Each of the 11 point defects in crystals that contain aluminium in this table comes with its maximum shift of a host atom and outward shift of the neighbours, as calculated with PBE in GPAW.

| crystal | crystal structure | defect | max. shift of a host atom (Å) | mean outward shift of neighbours (Å) |
|---|---|---|---|---|
| AlGa2As3 | P3m1 | Al vacancy, cell of 53 atoms | 0.283 | -0.17 |
| AlGaInAs3 | Imm2 | In-on-Ga antisite, cell of 30 atoms | 0.136 | 0.13 |
| Al2AsP | P-4m2 | P-on-Al antisite, cell of 32 atoms | 0.103 | 0.05 |
| Al3Ga5As8 | Cm | As vacancy (site 5 of 8), cell of 31 atoms | 0.762 | -0.21 |
| AlCuRu | half-Heusler | Ru vacancy, cell of 23 atoms | 0.791 | -0.79 |
| CsAlBr4 | Pnma | Br vacancy (site 2 of 3), cell of 23 atoms | 0.951 | -0.16 |
| Al2Ga3InAs6 | P3m1 | As vacancy (site 4 of 6), cell of 35 atoms | 0.722 | -0.15 |
| LaAlSi | I4_1md | La-on-Al antisite, cell of 30 atoms | 0.269 | 0.18 |
| Al10WMo | P312 | Al vacancy (site 3 of 5), cell of 35 atoms | 0.141 | -0.02 |
| Li2AlGaTe4 | I-4 | Al vacancy, cell of 31 atoms | 2.740 | -0.31 |
| Al3As2P | P3m1 | P vacancy, cell of 23 atoms | 0.495 | -0.15 |

Of all the crystals here, the Al vacancy in Li2AlGaTe4 has the largest maximum shift of a host atom (2.740 Å) and the P-on-Al antisite in Al2AsP the smallest (0.103 Å). Look down the table and a trend appears: crystals whose maximum shift of a host atom is larger usually have an outward shift of the neighbours that is smaller.

Compare the Br vacancy in CsAlBr4 with the As vacancy in Al3Ga5As8. The Br vacancy in CsAlBr4 has a larger maximum shift of a host atom, 0.951 Å against 0.762 Å, and still its outward shift of the neighbours, at -0.16 Å, is larger than that of the As vacancy in Al3Ga5As8, at -0.21 Å. A further case involves the As vacancy in Al2Ga3InAs6 and the Al vacancy in AlGa2As3: although the As vacancy in Al2Ga3InAs6 has the larger maximum shift of a host atom, 0.722 Å to the 0.283 Å of the Al vacancy in AlGa2As3, the outward shift of the neighbours of the As vacancy in Al2Ga3InAs6 is larger, -0.15 Å against -0.17 Å.